The table gives degree of spin polarisation near the Fermi level and density of states near the Fermi level for 9 crystals that contain lead, calculated with LDA in SIESTA. The structures had been relaxed beforehand with PBEsol. The column of mean atomic mass needs no calculation, only the formula.

| crystal | degree of spin polarisation (%) | mean atomic mass (u) | DOS within 0.2 eV of the Fermi level (states/eV per atom) |
|---|---|---|---|
| NbFePb2O6 (P4/mmm) | 48.40 | 65.9 | 0.3 |
| CrPbO4 (Cmmm) | 92.96 | 53.9 | 0.4 |
| ZnCoPb2O4 (P4/mmm) | 69.80 | 75.3 | 0.5 |
| ZnCoPb2S4 (P4/mmm) | 71.37 | 83.4 | 0.6 |
| ZnCoPb2Se4 (P4/mmm) | 72.73 | 106.8 | 0.6 |
| FePb (P6/mmm) | 31.97 | 131.5 | 0.8 |
| Mn4HgPb (P-6m2) | 42.17 | 104.6 | 1.0 |
| Mn6GePb (P-6m2) | 49.90 | 76.2 | 1.3 |
| HgRu4Pb (P-6m2) | 11.18 | 135.3 | 1.4 |

- HgRu4Pb has the highest density of states near the Fermi level in the table, at 1.4 states/eV per atom, and NbFePb2O6 the lowest, at 0.3 states/eV per atom.
- The tendency is for the mean atomic mass to be higher in crystals whose density of states near the Fermi level is higher.
- One exception: Mn6GePb has a higher density of states near the Fermi level than ZnCoPb2Se4, 1.3 states/eV per atom against 0.6 states/eV per atom, but a lower mean atomic mass, 76.2 u against 106.8 u.
- The 3 crystals that contain oxygen have a mean density of states near the Fermi level of 0.4 states/eV per atom. The others average 0.9 states/eV per atom.